**Notes on point defects in crystals that contain germanium: maximum atomic spin moment and maximum gap near the Fermi level**

This table gives the maximum atomic spin moment and maximum gap near the Fermi level of 17 point defects in crystals that contain germanium. The values are results of calculations with PBEsol in Quantum ESPRESSO.

```
crystal      crystal structure                                      defect  max. spin moment of an atom (μB)  max. gap near the Fermi level (eV)
HfGe3O8                   Cmmm                                     12.5% N                              0.66                                0.98
GeO2                    P3_221                                    16.7% Bi                              0.25                                2.29
GeSnO4                 P-42_1m                                       25% V                              0.78                                0.70
HfGeO4                  I4_1/a                  Ga-doped, cell of 24 atoms                              0.10                                4.26
CrGeTe3                      –           Ga-doped, sheet, cell of 30 atoms                              2.97                                0.24
Zn2GeO4                  I-42d                Zn vacancy, cell of 27 atoms                              0.21                                2.08
KAlGeO4                   P31c                  Bi-doped, cell of 42 atoms                              0.20                                2.39
Si2GeN4                     Cc                                     12.5% B                              0.09                                3.10
ZrHfGe2O8                  I-4                                    12.5% Ga                              0.09                                3.96
GeSn3O8                   Pmmm  Sn vacancy (site 1 of 3), cell of 23 atoms                              0.45                                1.08
Li2ZnGeO4                   Pc                                     6.25% N                              0.54                                1.95
Si3Ge3N8                    Cc                   V-doped, cell of 28 atoms                              0.71                                1.70
CdGeH2O4                    Pm   H vacancy (site 2 of 2), cell of 31 atoms                              0.25                                1.37
Ge2SiN4                     Cc                Si vacancy, cell of 27 atoms                              0.46                                1.76
TiGeO3                       –                               25% Sb, sheet                              0.22                                1.69
TiSiGe2N4O2                 P1                                     12.5% C                              0.38                                1.43
Si3GeO8                     C2            F interstitial, cell of 25 atoms                              0.26                                4.51
```

The maximum atomic spin moment and the maximum gap near the Fermi level tend to move in opposite directions. Where the maximum atomic spin moment is larger, the maximum gap near the Fermi level is mostly smaller. Li2ZnGeO4 with 6.25% N is an exception. Its maximum atomic spin moment is larger than that of the H vacancy in CdGeH2O4 (0.54 μB against 0.25 μB). Yet its maximum gap near the Fermi level, 1.95 eV, is larger than that of the H vacancy in CdGeH2O4, 1.37 eV. On average, the maximum gap near the Fermi level is 3.07 eV for the 3 crystals that contain hafnium, and 1.88 eV for the rest.